Calculated defect formation energy, maximum atomic spin moment and gap between filled and empty levels for point defects in crystals that contain germanium

Calculations with PBE in VASP 6.6.1 supplied the defect formation energy, maximum atomic spin moment and gap between filled and empty levels shown for the 6 point defects in crystals that contain germanium in this table.

```
crystal     crystal structure                                      defect  defect formation energy (eV)  max. spin moment of an atom (μB)  gap between filled and empty levels (eV)
Hf3GeO8                 P-43m            F interstitial, cell of 25 atoms                         0.925                               0.1                                     0.000
Si3Ge3N8                   Cc   N vacancy (site 2 of 8), cell of 27 atoms                         4.406                               0.2                                     0.211
Mg2TiGeO6                  R3  Mg vacancy (site 2 of 2), cell of 39 atoms                         8.560                               0.3                                     0.103
Si2GeN4                    Pm  Si vacancy (site 1 of 4), cell of 27 atoms                        11.121                               0.6                                     0.000
Al2Ga2GeO8                 Cm  Al vacancy (4-fold site), cell of 25 atoms                        11.965                               0.5                                     0.000
Si2GeO6                    C2                Ge vacancy, cell of 35 atoms                        12.392                               0.7                                     0.171
```

No consistent pattern links the gap between filled and empty levels to the defect formation energy among these crystals. Taking only the 3 crystals that contain silicon, the gap between filled and empty levels averages 0.127 eV, whereas the others average 0.034 eV. Defects here carry no charge, and their energies are taken relative to the pure elements with which atoms are exchanged.